Defect formation energy and maximum shift of a host atom for a set of oxygen interstitials

The table lists defect formation energy and maximum shift of a host atom for 12 oxygen interstitials. All values were calculated with MACE-MPA-0 in MACE.

\begin{tabular}{lrrrr}
\hline
crystal & crystal structure & defect & defect formation energy (eV) & max. shift of a host atom (Å) \\
\hline
TiO2 & Imma & O interstitial, +3\% biaxial strain in the (100) plane, cell of 31 atoms & 6.1 & 0.72 \\
BaO2 & I4/mmm & O interstitial, cell of 25 atoms & 4.1 & 1.07 \\
K2TaNbO6 & Fm-3m & O interstitial, cell of 31 atoms & 3.8 & 0.46 \\
ZrTa4C5 & C2/m & O interstitial, cell of 31 atoms & 1.8 & 0.36 \\
Hf2GeSnO8 & Immm & O interstitial, cell of 37 atoms & 1.7 & 0.64 \\
BaTiO3 & P4mm & O interstitial, −1\% biaxial strain in the (001) plane, cell of 31 atoms & 1.6 & 0.75 \\
Al3Ga2BN6 & P31m & O interstitial, cell of 37 atoms & 1.3 & 0.51 \\
ZrTiN2 & P-6m2 & O interstitial, cell of 37 atoms & 0.1 & 0.26 \\
Si3Ge5 & P3m1 & O interstitial, cell of 49 atoms & -2.1 & 0.56 \\
TiB & Pnma & O interstitial, cell of 33 atoms & -2.3 & 0.36 \\
ZrSi & Pnma & O interstitial, cell of 33 atoms & -2.4 & 0.13 \\
Al & hcp & O interstitial, cell of 37 atoms & -3.9 & 0.17 \\
\hline
\end{tabular}

At the top of the range in maximum shift of a host atom stands the O interstitial in BaO2 with 1.07 Å. At the bottom stands the O interstitial in ZrSi with 0.13 Å. As a rule, the entries with a larger maximum shift of a host atom are also those with a higher defect formation energy.

The trend does not hold for the O interstitial in Si3Ge5 and the O interstitial in ZrTa4C5. Although the maximum shift of a host atom of the O interstitial in Si3Ge5 is larger (0.56 Å versus 0.36 Å), its defect formation energy is lower (−2.1 eV versus 1.8 eV). Another case runs against the tendency. The maximum shift of a host atom of the O interstitial in BaTiO3 (0.75 Å) is larger than that of the O interstitial in K2TaNbO6 (0.46 Å), whereas the defect formation energy of the O interstitial in BaTiO3 (1.6 eV) is lower than the defect formation energy of the O interstitial in K2TaNbO6 (3.8 eV). Split by whether they contain oxygen, the crystals differ in mean maximum shift of a host atom: 0.73 Å for those 5, 0.34 Å for the others.